## Calculated surface energy and mean nearest-neighbour distance of films that contain iron

The following table gives the calculated surface energy and mean nearest-neighbour distance for each of 20 films that contain iron. All values were obtained with MEAM in LAMMPS.

\begin{tabular}{lrrrr}
\hline
crystal & crystal structure & film & surface energy (J/m²) & mean nearest-neighbour distance (Å) \\
\hline
Fe3Pt(311) & Cu3Au type & 4.4 Å & 2.69 & 2.5179 \\
Fe4Co(110) & I4/m & 4.5 Å & 2.49 & 2.4453 \\
Fe2Co(100) & Fmmm & 4.2 Å & 2.39 & 2.4225 \\
FePt(101) & P4/mmm & 17.5 Å & 2.32 & 2.6249 \\
Fe2Ni(0001) & CdI2 type & 12.1 Å & 2.29 & 2.4119 \\
FeCo(010) & Cmmm & 11.9 Å & 2.22 & 2.4229 \\
Fe3Ni(110) & Fm-3m & 7.9 Å & 2.21 & 2.4338 \\
Fe3Ni2(001) & Immm & 13.1 Å & 2.19 & 2.4616 \\
MnFe2Co2(001) & C2/m & 9.1 Å & 2.18 & 2.3948 \\
Fe3Co2Ni(100) & Cmmm & 3.8 Å & 2.15 & 2.4273 \\
FeNi(010) & P4/mmm & 3.6 Å & 2.11 & 2.4306 \\
FeNi2(001) & I4/mmm & 10.6 Å & 2.09 & 2.4741 \\
MnFe2Co(110) & P4mm & 8.0 Å & 1.97 & 2.4336 \\
FeNi3(111) & Cu3Au type & 8.1 Å & 1.92 & 2.4809 \\
AlFe3(111) & Cu3Au type & 6.2 Å & 1.87 & 2.5429 \\
FeCoNi2(110) & Pmm2 & 8.1 Å & 1.82 & 2.4603 \\
MnFeNi2(110) & Pmmm & 8.3 Å & 1.75 & 2.4914 \\
Fe3Pd(010) & Cmmm & 4.2 Å & 1.74 & 2.4942 \\
MnFeCoNi(110) & P4mm & 4.1 Å & 1.64 & 2.4177 \\
Fe5Ni(11-20) & R-3m & 7.8 Å & 1.02 & 2.3396 \\
\hline
\end{tabular}

Among these crystals, FePt(101) has the largest mean nearest-neighbour distance and Fe5Ni(11-20) the smallest. No consistent connection between the surface energy and the mean nearest-neighbour distance can be discerned in these data.